## Computed effective hole mass and band gap, crystals of three elements

The table lists the effective hole mass and band gap of 6 crystals of three elements, calculated with PBE in Elk. All crystal structures had first been relaxed with r2SCAN. The mean atomic mass is not a calculated result. It follows from the formula. Calculated with PBE, a band gap is usually smaller than the measured one.

| crystal | structure | mean atomic mass (u) | hole mass (mₑ) | band gap (eV) |
|---|---|---|---|---|
| B2PN | P-4m2 | 16.7 | 0.28 | 0.51 |
| TiSiC2 | R3m | 25.0 | 1.44 | 1.29 |
| NaNbN2 | R-3m | 36.0 | 0.32 | 1.05 |
| NaSbN2 | R-3m | 43.2 | 1.79 | 1.74 |
| Li6BiSb | P4/mmm | 46.5 | 0.24 | 0.38 |
| Al2SbAs | P-4m2 | 62.7 | 0.19 | 0.72 |

Crystals with a larger effective hole mass mostly have a larger band gap. The tendency does not hold for B2PN against Al2SbAs. With an effective hole mass of 0.28 mₑ against 0.19 mₑ, B2PN still has a band gap of 0.51 eV, which is smaller than the 0.72 eV of Al2SbAs. At 1.74 eV, the band gap of NaSbN2 is the largest. At 0.38 eV, that of Li6BiSb is the smallest.